This table brings together 12 point defects in crystals that contain arsenic and their defect formation energy and maximum shift of a host atom. The numbers come from PET-OMat-S calculations run in UPET.

\begin{tabular}{lrrrr}
\hline
crystal & crystal structure & defect & defect formation energy (eV) & max. shift of a host atom (Å) \\
\hline
CaMg2As2 & P-3m1 & Ca-on-Mg antisite, cell of 30 atoms & -0.218 & 0.1 \\
CuGeAsSe & R3m & Cu-on-As antisite, cell of 28 atoms & 1.018 & 0.3 \\
PdAs2 & Pa-3 & Pd interstitial, cell of 25 atoms & 2.536 & 1.1 \\
ZrPdAs & P-62m & As-on-Pd antisite, cell of 27 atoms & 1.533 & 0.3 \\
BAs & – & As-on-B antisite, sheet, cell of 32 atoms & -0.585 & 0.5 \\
In6SbAs2P3 & P-4m2 & In vacancy (site 2 of 3), cell of 23 atoms & 2.158 & 1.2 \\
Ga2SbAs & Pmm2 & Ga vacancy (next to 1 As and 3 Sb), cell of 23 atoms & 2.027 & 0.4 \\
Co2Cu2SbAs & P4mm & As vacancy, cell of 23 atoms & 2.818 & 0.2 \\
Al4AsP3 & R3m & P vacancy (site 2 of 6), cell of 47 atoms & 3.938 & 0.2 \\
NaZnAs & P4/nmm & Na vacancy, cell of 23 atoms & 1.165 & 0.1 \\
AlGa2As3 & I-4m2 & Cu interstitial, +1\% biaxial strain in the (001) plane, cell of 31 atoms & 1.374 & 0.1 \\
In4Sb2AsP & R3m & P-on-Sb antisite (site 2 of 2), cell of 32 atoms & -0.199 & 0.2 \\
\hline
\end{tabular}

We looked for a connection between the maximum shift of a host atom and the defect formation energy in these data, but there is no clear one. No crystal here goes above the defect formation energy of the P vacancy in Al4AsP3, which is 3.938 eV, or below that of the As-on-B antisite in BAs, which is −0.585 eV.

The defects are neutral, and their energies are given for atoms exchanged with the pure elements.